For 15 crystals that contain aluminium, the effective hole mass and band gap given here were calculated with PBEsol, using SIESTA. The calculations start from structures that had been relaxed beforehand with PBE. The column for mean atomic mass needs no calculation, since it follows from the chemical formula.

```
crystal      structure  hole mass (mₑ)  band gap (eV)  mean atomic mass (u)
ScAl2BAs4         P3m1           0.366            0.3                  51.2
Ti2AlPd2P          R3m           0.767            0.5                  61.1
Ti2AlPt2P          R3m           0.919            0.7                  90.6
ScAlGa2Se6          R3           0.804            0.7                  68.5
NbAlPb2O6       P4/mmm           0.465            0.8                  63.0
Al3InP4           P3m1           0.355            1.4                  40.0
Al2Ga3P5         I-4m2           0.249            1.4                  41.8
Sc2AlInN4         C2/m           0.644            1.5                  36.0
Al2AsP            P3m1           0.337            1.5                  40.0
YAl3N4            C2/m           0.520            1.7                  28.2
Sc3Al3In2N8         Pm           0.656            1.8                  34.8
Al3In3WO12          R3           4.956            2.5                  42.2
Al5GaN6             R3           0.634            3.7                  24.1
ScAlO3            C2/m           2.215            3.9                  24.0
Al5BN6              R3           0.662            4.3                  19.1
```

In general, the band gap tends to be smaller where the mean atomic mass is higher, though not in every case. Al3In3WO12 goes against this trend. Its mean atomic mass is higher than that of Sc2AlInN4, 42.2 u against 36.0 u. Yet its band gap is larger, 2.5 eV against 1.5 eV. Of all entries, ScAl2BAs4 has the smallest band gap at 0.3 eV, and Al5BN6 the largest at 4.3 eV.